### Crystals that contain tin: minimum optical phonon frequency, mean nearest-neighbour distance and maximum zone-centre phonon frequency without LO shift

For 11 crystals that contain tin, we collect here the minimum optical phonon frequency, mean nearest-neighbour distance and maximum zone-centre phonon frequency without LO shift as obtained from PET-OMat-S calculations carried out in UPET 0.3.1.

```
crystal	structure	min. optical phonon at Γ (cm⁻¹)	mean nearest-neighbour distance (Å)	max. phonon at Γ, no LO shift (cm⁻¹)
InSnBi	I4mm	46	3.35	101
CuAu2Sn	Heusler	71	2.87	113
BaCuSnTe4	I-4	-42	2.81	177
NiCuAgSn	Pmmm	49	2.69	191
Co3Ni3Sn2	Pmm2	96	2.55	253
Si2Ge5Sn5	Cm	33	2.55	373
Ni7Pd2Sn3	P3m1	35	2.55	236
Fe2NiSn	Ama2	96	2.49	267
Ge2SnPb3C2	P3m1	32	2.45	449
SiSnP2	P3m1	64	2.35	491
YbWSnO6	P4mm	-92	2.04	843
```

In most cases, a crystal with a higher maximum zone-centre phonon frequency without LO shift than another has a smaller mean nearest-neighbour distance. An example of an exception is provided by Si2Ge5Sn5 and Fe2NiSn. The maximum zone-centre phonon frequency without LO shift is higher for Si2Ge5Sn5 (373 cm⁻¹) than for Fe2NiSn (267 cm⁻¹), but the mean nearest-neighbour distance is larger for Si2Ge5Sn5, at 2.55 Å against 2.49 Å. Negative numbers in the phonon table follow a common convention: they denote imaginary frequencies. A structure with an imaginary frequency is not stable in the form considered here.